I calculated the mean nearest-neighbour distance, density and formation energy of 15 crystals of space group P4_2/mnm that contain oxygen with MACE-MPA-0, using MACE, and collected the results in the table below. The column with the mean atomic mass comes from the formulas, not from the calculations.

| crystal | mean nearest-neighbour distance (Å) | mean atomic mass (u) | density (g/cm³) | formation energy (eV/atom) |
|---|---|---|---|---|
| HfO2 | 2.097 | 70.2 | 9.147 | -3.713 |
| MgTa2O6 | 2.005 | 53.6 | 7.559 | -3.047 |
| BeO | 1.623 | 12.5 | 2.873 | -2.885 |
| MgO | 1.969 | 20.2 | 2.635 | -2.744 |
| MgP2O6 | 1.743 | 20.2 | 4.090 | -2.069 |
| GeO2 | 1.899 | 34.9 | 5.953 | -1.784 |
| ZnO | 1.973 | 40.7 | 5.182 | -1.542 |
| SbO2 | 2.151 | 51.3 | 6.125 | -1.397 |
| ZnBi2O6 | 2.114 | 64.4 | 7.915 | -1.097 |
| Cs3PtO2 | 2.473 | 104.3 | 5.935 | -1.039 |
| Rb3PtO2 | 2.402 | 80.6 | 5.175 | -1.037 |
| CdBi2O6 | 2.172 | 69.6 | 7.872 | -1.033 |
| AsO2 | 2.002 | 35.6 | 5.251 | -1.033 |
| IrO2 | 1.982 | 74.7 | 11.171 | -0.936 |
| HgBi2O6 | 2.187 | 79.4 | 8.797 | -0.821 |

The mean nearest-neighbour distance is largest for Cs3PtO2, at 2.473 Å, and smallest for BeO, at 1.623 Å. Most crystals with a higher mean atomic mass also come out with a larger mean nearest-neighbour distance. Against this tendency, the mean nearest-neighbour distance of IrO2 (1.982 Å) is smaller than that of SbO2 (2.151 Å), although IrO2 has a higher mean atomic mass (74.7 u against 51.3 u). I see a steady rise of the mean nearest-neighbour distance along ZnBi2O6 2.114 Å, CdBi2O6 2.172 Å, HgBi2O6 2.187 Å, where a single element moves down a group.